**Crystals that contain oxygen compared by effective hole mass and band gap**

The rows hold 9 crystals that contain oxygen. Their effective hole mass and band gap are calculated values, obtained with HLE16 in VASP. The structures were relaxed beforehand with HSE06. The mean atomic masses need no calculation. The formulas fix them.

```
crystal      structure  mean atomic mass (u)  hole mass (mₑ)  band gap (eV)
BaSr2CaSb2O       I4mm                    87           0.430           1.54
HfO2            Pca2_1                    70           2.107           4.45
Li2LaAlO4         C2/m                    30           1.688           2.20
BaCa3Sb2O         I4mm                    74           0.378           1.40
BaSr3Sb2O         I4mm                    94           0.416           1.55
LaAlAg2O4         C2/m                    56           2.993           2.20
Zn2GeSnO6           R3                    42           3.701           3.10
BaPb3O4           I4mm                   103           3.273           3.07
BaO          NiAs type                    77           1.171           3.78
```

At the top for effective hole mass stands Zn2GeSnO6, with 3.701 mₑ. At the bottom stands BaCa3Sb2O, with 0.378 mₑ. Where the band gap is larger, the effective hole mass is mostly larger too.

One exception is BaO. Its band gap is larger than that of LaAlAg2O4, 3.78 eV against 2.20 eV. Yet its effective hole mass is smaller, 1.171 mₑ against 2.993 mₑ. Here too the tendency fails. The band gap of HfO2 (4.45 eV) is larger than that of Zn2GeSnO6 (3.10 eV), but the effective hole mass of HfO2 (2.107 mₑ) is smaller than that of Zn2GeSnO6 (3.701 mₑ).